This table covers 7 crystals of three elements. It shows the density and effective hole mass of each. The values were computed with PBE, using VASP.

| crystal | structure | density (g/cm³) | hole mass (mₑ) |
|---|---|---|---|
| KNiO2 | I-42d | 3.50 | 3.2 |
| WSnO5 | Pm | 6.45 | 2.2 |
| SiGeO4 | P-3m1 | 2.38 | 2.0 |
| MnZn6O8 | Fm-3m | 5.97 | 0.9 |
| Gd2SeO2 | P-3m1 | 7.73 | 0.6 |
| Si6GeC7 | I-4m2 | 3.60 | 0.5 |
| Al5P4N | Imm2 | 2.47 | 0.4 |

Knowing the density does not help to predict the effective hole mass for these crystals. The density ranges from 2.38 g/cm³ to 7.73 g/cm³. The low end is SiGeO4. The high end is Gd2SeO2.